Results for crystals that contain oxygen: band gap and mean nearest-neighbour distance

This table holds calculated band gap and mean nearest-neighbour distance for 9 crystals that contain oxygen. The calculations were done in VASP at the PBEsol+D3(BJ) level.

| crystal | band gap (eV) | mean nearest-neighbour distance (Å) |
|---|---|---|
| CdO (rock salt) | 0.00 | 2.336 |
| GeO2 (fluorite) | 0.00 | 2.058 |
| ZnO (rock salt) | 0.91 | 2.122 |
| GeSnO4 (Cmmm) | 0.97 | 1.931 |
| TeO3 (R-3c) | 1.41 | 1.930 |
| SrSnO3 (Pnma) | 2.13 | 2.143 |
| LiHO (P4/nmm) | 4.33 | 1.292 |
| SiO2 (rutile) | 5.53 | 1.763 |
| CO2 (Pnma) | 6.49 | 1.173 |

The mean nearest-neighbour distance ranges from 1.173 Å for CO2 to 2.336 Å for CdO. As a rule, the mean nearest-neighbour distance is smaller where the band gap is larger, though the rule is not strict. Compare SrSnO3 with GeO2. The band gap of SrSnO3 is larger (2.13 eV against 0.00 eV), while its mean nearest-neighbour distance is larger (2.143 Å against 2.058 Å), contrary to the tendency.

Keep in mind that PBEsol+D3(BJ) usually gives band gaps smaller than those found in measurements.